The table lists 17 crystals of two elements with their band gaps, calculated with G0W0@LDA in ABINIT. Each crystal structure had been relaxed with PBE beforehand. The mean atomic mass was obtained from the chemical formula rather than from the calculations.

\begin{tabular}{lrrr}
\hline
crystal & structure & mean atomic mass (u) & band gap (eV) \\
\hline
SrF2 & fluorite & 41.9 & 10.3 \\
RbCl & rock salt & 60.5 & 7.7 \\
KBr & rock salt & 59.5 & 6.8 \\
PbF2 & fluorite & 81.7 & 6.7 \\
RbBr & rock salt & 82.7 & 6.7 \\
NaH & rock salt & 12.0 & 5.9 \\
ZrO2 & P4\_2/nmc & 41.1 & 5.7 \\
NaI & rock salt & 74.9 & 5.6 \\
ZrO2 & P4\_2/mnm & 41.1 & 5.2 \\
ZrO2 & fluorite & 41.1 & 4.9 \\
PbBr2 & rutile & 122.3 & 3.8 \\
SrSe & rock salt & 83.3 & 3.5 \\
SnS2 & I-42d & 60.9 & 3.0 \\
SrTe & rock salt & 107.6 & 2.9 \\
SnO2 & P4\_2/mnm & 50.2 & 2.2 \\
SnO2 & P4\_2/nmc & 50.2 & 1.6 \\
Si3Sn & P-4m2 & 50.7 & 0.6 \\
\hline
\end{tabular}

No clear link between band gap and mean atomic mass can be seen in these values.